### Gap between filled and empty levels, distance to the site's neighbours, substitution energy and maximum atomic spin moment of bismuth-doped crystals that contain oxygen

These 6 bismuth-doped crystals that contain oxygen are listed with their gap between filled and empty levels, distance to the site's neighbours, substitution energy and maximum atomic spin moment, which we calculated with PBEsol in the unnamed plane-wave code.

| crystal | crystal structure | defect | gap between filled and empty levels (eV) | mean distance to neighbours (Å) | substitution energy (eV) | max. spin moment of an atom (μB) |
|---|---|---|---|---|---|---|
| GeNi2O4 | spinel | Bi-doped, cell of 28 atoms | 0.000 | 2.298 | 1.2 | 1.5 |
| ZnCr2Se2O2 | Cm | Bi-doped, cell of 28 atoms | 0.000 | 2.755 | 2.0 | 2.5 |
| Ge2SnO6 | C2/c | Bi-doped, cell of 36 atoms | 0.000 | 2.246 | 2.4 | 0.2 |
| SiO2 | P3_221 | Bi-doped, cell of 27 atoms | 0.416 | 2.098 | 7.3 | 0.2 |
| Mg2SiO4 | P-3m1 | Bi-doped, cell of 42 atoms | 0.319 | 2.103 | 7.7 | 0.3 |
| TiO2 | I4_1/amd | Bi-doped, cell of 30 atoms | 0.091 | 2.157 | 7.7 | 0.1 |

On the whole, the crystals with a larger distance to the site's neighbours are the ones with a smaller gap between filled and empty levels. We treat the defects as neutral, with energies for atoms exchanged with the pure elements.